Change in volume per atom and distance to the site's neighbours of zinc-doped crystals: calculated values

Below, 6 zinc-doped crystals are listed together with their change in volume per atom and distance to the site's neighbours, which were obtained from HSE12s calculations in the unnamed code.

| crystal | crystal structure | defect | change in volume (%) | mean distance to neighbours (Å) |
|---|---|---|---|---|
| Ti3In | P6_3/mmc | Zn-doped, cell of 24 atoms | -1.304 | 2.88 |
| Ag | P6_3/mmc | Zn-doped, cell of 36 atoms | -0.526 | 2.91 |
| Al3Cu2 | P-3m1 | Zn-doped, cell of 30 atoms | -0.028 | 2.52 |
| BaMgAgGe2 | I-4m2 | Zn-doped, cell of 45 atoms | 0.321 | 2.76 |
| CuRh2Si | Heusler | Zn-doped, cell of 32 atoms | 0.331 | 2.51 |
| Al2Pt | antifluorite | Zn-doped, cell of 24 atoms | 0.509 | 2.62 |

Where the change in volume per atom is larger, the distance to the site's neighbours is mostly smaller. This tendency is not followed by Zn-doped Ag and Zn-doped Ti3In. Although Zn-doped Ag has the larger change in volume per atom (-0.526 %, compared with -1.304 % for Zn-doped Ti3In), its distance to the site's neighbours of 2.91 Å is larger than the 2.88 Å of Zn-doped Ti3In. The distance to the site's neighbours ranges from 2.51 Å for Zn-doped CuRh2Si to 2.91 Å for Zn-doped Ag.